Computed density and lattice parameter b for a set of crystals of space group Pm that contain germanium

The table lists the density and lattice parameter b of 10 crystals of space group Pm that contain germanium, which I calculated with PET-OMat-S in UPET 0.3.1.

\begin{tabular}{lrr}
\hline
crystal & density (g/cm³) & b (Å) \\
\hline
Pt7IrSi6Ge2 & 12.5 & 3.67 \\
ZrNiPt2Ge4 & 10.1 & 3.79 \\
CoPt5Si5Ge & 11.9 & 3.44 \\
HfSiGe3SnN8 & 5.7 & 3.19 \\
Ti2W2Si3Ge & 8.4 & 3.00 \\
NiPd3Si2Ge2 & 7.9 & 3.46 \\
GeSn5N8 & 5.7 & 3.40 \\
SiGe3Sn4 & 5.1 & 4.36 \\
Si13Ge3 & 2.9 & 3.90 \\
Pd3PtSi3Ge & 9.0 & 3.58 \\
\hline
\end{tabular}

There is no clear pattern connecting the density with the lattice parameter b in these data. Of all entries, SiGe3Sn4 shows the largest lattice parameter b, at 4.36 Å, while the smallest lattice parameter b belongs to Ti2W2Si3Ge, at 3.00 Å. CoPt5Si5Ge and GeSn5N8 have nearly the same lattice parameter b (3.44 Å and 3.40 Å) but clearly different densities (11.9 g/cm³ and 5.7 g/cm³).